### Table of calculated maximum atomic spin moment, lattice parameter a, product of resistivity and mean free path and density for crystals of space group P4/nmm

The table below lists the maximum atomic spin moment, lattice parameter a, product of resistivity and mean free path and density of 6 crystals of space group P4/nmm, calculated with PBE in VASP.

<table>
<tr><th>crystal</th><th>max. spin moment of an atom (μB)</th><th>a (Å)</th><th>resistivity × mean free path (×10⁻¹⁶ Ω m²)</th><th>density (g/cm³)</th></tr>
<tr><td>FeS</td><td>1.36</td><td>3.1188</td><td>10.132</td><td>4.721</td></tr>
<tr><td>FeMo</td><td>2.17</td><td>3.0769</td><td>7.730</td><td>9.181</td></tr>
<tr><td>CoAg</td><td>1.75</td><td>2.8036</td><td>8.465</td><td>9.563</td></tr>
<tr><td>NiPt</td><td>0.73</td><td>2.7265</td><td>6.065</td><td>15.747</td></tr>
<tr><td>NiRh</td><td>0.46</td><td>2.6610</td><td>4.891</td><td>10.674</td></tr>
<tr><td>CoCu</td><td>1.58</td><td>2.5505</td><td>6.971</td><td>8.865</td></tr>
</table>

As a rule, the crystals whose lattice parameter a is larger are also those whose product of resistivity and mean free path is larger. The tendency is not without exceptions. Not every pair follows the trend, however. FeMo has a larger lattice parameter a than CoAg, with 3.0769 Å compared with 2.8036 Å, but its product of resistivity and mean free path of 7.730 ×10⁻¹⁶ Ω m² is smaller than the 8.465 ×10⁻¹⁶ Ω m² of CoAg. No crystal in the table exceeds the product of resistivity and mean free path of FeS, which is 10.132 ×10⁻¹⁶ Ω m², and none falls below that of NiRh, which is 4.891 ×10⁻¹⁶ Ω m².